# Crystals that contain nickel: c-axis phonon-limited resistivity at 300 K and shear modulus

We report the c-axis phonon-limited resistivity at 300 K and shear modulus of 10 crystals that contain nickel. The values were obtained from r2SCAN calculations in the unnamed plane-wave code.

| crystal | structure | c-axis phonon-limited resistivity at 300 K (μΩ cm) | shear modulus (GPa) |
|---|---|---|---|
| AlNi | CsCl type | 5.53 | 83 |
| AlNiRh | P3m1 | 17.41 | 88 |
| TaNi3 | I4/mmm | 11.65 | 103 |
| Al2NiRu | P4/mmm | 8.57 | 114 |
| NiW | P4/mmm | 19.40 | 107 |
| Al2NiCu | P4/mmm | 6.03 | 76 |
| Al2NiRh | P4/mmm | 11.37 | 90 |
| NiS | NiAs type | 28.93 | 16 |
| TaAlCoNi | P4mm | 20.25 | 100 |
| Al3NiPtIr | P4mm | 13.29 | 80 |

The shear modulus is highest for Al2NiRu and lowest for NiS. The shear modulus does not follow the c-axis phonon-limited resistivity at 300 K in any clear way here.